### Minimum direct gap and formation energy in a set of crystals that contain silver

The minimum direct gap and formation energy shown here for 14 crystals that contain silver were obtained by calculation, with PBEsol as the method and VASP as the program.

| crystal | minimum direct gap (eV) | formation energy (eV/atom) |
|---|---|---|
| Al5InAg6O12 (P-31m) | 1.401 | −1.876 |
| GaAgTeS (I2_12_12_1) | 0.511 | −0.337 |
| Li2AgF3 (P-3m1) | 2.292 | −2.268 |
| Na3AgO3 (P4_2/mnm) | 1.548 | −1.050 |
| AgHgAsS3 (Cc) | 1.166 | −0.147 |
| La2YAg3O6 (C2/m) | 3.052 | −2.266 |
| MgAg2GeTe4 (I-4) | 0.222 | −0.215 |
| GaCd2AgS4 (Pmn2_1) | 1.022 | −0.572 |
| LiAgF2 (I-42d) | 1.211 | −1.874 |
| AgNbO3 (cubic perovskite) | 1.560 | −1.893 |
| CuAgCl2 (P-4m2) | 0.294 | −0.404 |
| Ag6AsPS8 (Pm) | 0.540 | −0.142 |
| Ag2AuCl3 (Cmcm) | 0.219 | −0.278 |
| K2AgCl3 (P-3m1) | 2.707 | −1.439 |

There is an inverse tendency here: a larger minimum direct gap usually comes with a lower formation energy. The tendency does not always hold. For AgHgAsS3 the minimum direct gap is 1.166 eV, for CuAgCl2 it is 0.294 eV. The formation energy of AgHgAsS3 is −0.147 eV/atom, which is higher than the −0.404 eV/atom of CuAgCl2.